I've put the volume per atom and formation energy of 18 crystals of four elements into the table below. The figures come from PBEsol calculations run in the unnamed code.

```
crystal,structure,volume per atom (Å³),formation energy (eV/atom)
Si2Ge4Sn3C,Imm2,22.3,0.184
CdHg4Te4Se,R3m,33.3,-0.195
FeCu2SnSe4,I-42m,22.2,-0.209
TiNbAl5W,P4/mmm,15.6,-0.233
Al4Ga4Sb3As5,Pm,24.9,-0.246
Cu2GePbS4,I-4,21.2,-0.299
ZrAsN2Cl,I-4m2,16.2,-0.363
CaCuAuSn2,P1,22.4,-0.429
ZnGaCuSe3,Cm,21.8,-0.514
HfTa2Nb2C5,P-1,11.2,-0.743
ZrHf3Ti4Si8,Pm,15.7,-0.875
LaFeBiO,P4/nmm,20.3,-1.471
TaSn2SbO6,Pmm2,15.0,-1.540
Sr2MnTeO6,I4/m,12.8,-2.082
LaNb2CuO7,I-4m2,12.9,-2.581
Sc2TaBiO8,I-4,11.2,-2.596
Sc2GaInO6,R3,11.3,-2.666
BaSc2HfO6,P4/mmm,12.6,-2.954
```

The formation energy ranges from -2.954 eV/atom for BaSc2HfO6 up to 0.184 eV/atom for Si2Ge4Sn3C. There is a general tendency for the formation energy to be higher where the volume per atom is larger. The trend breaks down for ZnGaCuSe3 and TiNbAl5W. Although ZnGaCuSe3 has the larger volume per atom of the two (21.8 Å³ and 15.6 Å³), its formation energy is lower than that of TiNbAl5W (-0.514 eV/atom and -0.233 eV/atom). Likewise, LaNb2CuO7 has a volume per atom of 12.9 Å³ and HfTa2Nb2C5 one of 11.2 Å³, so the volume per atom of LaNb2CuO7 is larger. Even so, the formation energy of LaNb2CuO7 (-2.581 eV/atom) is lower than that of HfTa2Nb2C5 (-0.743 eV/atom). Split the table into the 3 crystals that contain scandium and the rest, and the mean formation energy is -2.739 eV/atom in the first group and -0.773 eV/atom in the second.